# Crystals of space group I422: elastic constant C11, elastic constant C33, elastic constant C44 and Young's modulus

The table that follows gathers 7 crystals of space group I422 together with their elastic constant C11, elastic constant C33, elastic constant C44 and Young's modulus. The values are not measured but calculated, with MACE-MPA-0 as implemented in MACE.

| crystal | C11 (GPa) | C33 (GPa) | C44 (GPa) | Young's modulus (GPa) |
|---|---|---|---|---|
| Al4CuRu | 157.50 | 192 | 61 | 129.75 |
| Zr4CoAu | 162.08 | 190 | 28 | 68.01 |
| Al4CuAg | 132.32 | 163 | 20 | 70.08 |
| NiAuPb4 | 79.60 | 79 | 12 | 38.96 |
| Zr4CoAg | 131.57 | 164 | 21 | 48.38 |
| Zr4CoCu | 142.53 | 152 | 23 | 62.75 |
| In4NiAg | 90.81 | 81 | 10 | 44.58 |

On the whole, crystals with a higher Young's modulus also have a higher elastic constant C11, although the rule is not without exceptions. A counterexample: Al4CuRu (Young's modulus 129.75 GPa, elastic constant C11 157.50 GPa) and Zr4CoAu (Young's modulus 68.01 GPa, elastic constant C11 162.08 GPa). The Young's modulus of Al4CuRu is higher, yet its elastic constant C11 is lower. No crystal in the table exceeds Al4CuRu in Young's modulus (129.75 GPa), and none falls below NiAuPb4 (38.96 GPa). Stepping down the group in Zr4CoCu 62.75 GPa, Zr4CoAg 48.38 GPa, Zr4CoAu 68.01 GPa does not change the Young's modulus in a uniform direction.